For this screening we calculated the density of states near the Fermi level and work function of 9 films with (10-10) faces using LDA as implemented in GPAW, and the results are collected in the table. The crystal structures were relaxed beforehand with r2SCAN.

```
crystal         crystal structure    film  DOS within 0.2 eV of the Fermi level (states/eV per atom)  work function (eV)
AlP(10-10)              NiAs type  12.4 Å                                                       0.24               5.736
AlInAs2(10-10)              P-3m1  13.3 Å                                                       0.43               5.144
NiAs(10-10)             NiAs type  15.6 Å                                                       0.59               5.106
WB2(10-10)               P6_3/mmc   5.0 Å                                                       0.50               4.873
RhB(10-10)              NiAs type   5.8 Å                                                       0.24               4.774
ZrHfC2(10-10)                R-3m   4.7 Å                                                       0.88               4.141
Hf(10-10)                     hcp  21.9 Å                                                       1.05               4.122
NbN(10-10)              NiAs type  12.8 Å                                                       0.47               3.847
Y(10-10)                      hcp   9.3 Å                                                       2.11               3.425
```

At the top of the range, the work function of AlP(10-10) is largest, at 5.736 eV. At the bottom sits Y(10-10), with 3.425 eV. On the whole, the work function and the density of states near the Fermi level run against each other: where the work function is larger, the density of states near the Fermi level tends to be lower. Not every crystal fits, though. NiAs(10-10) has a work function of 5.106 eV against 4.774 eV for RhB(10-10), but its density of states near the Fermi level, at 0.59 states/eV per atom, is higher than the 0.24 states/eV per atom of RhB(10-10).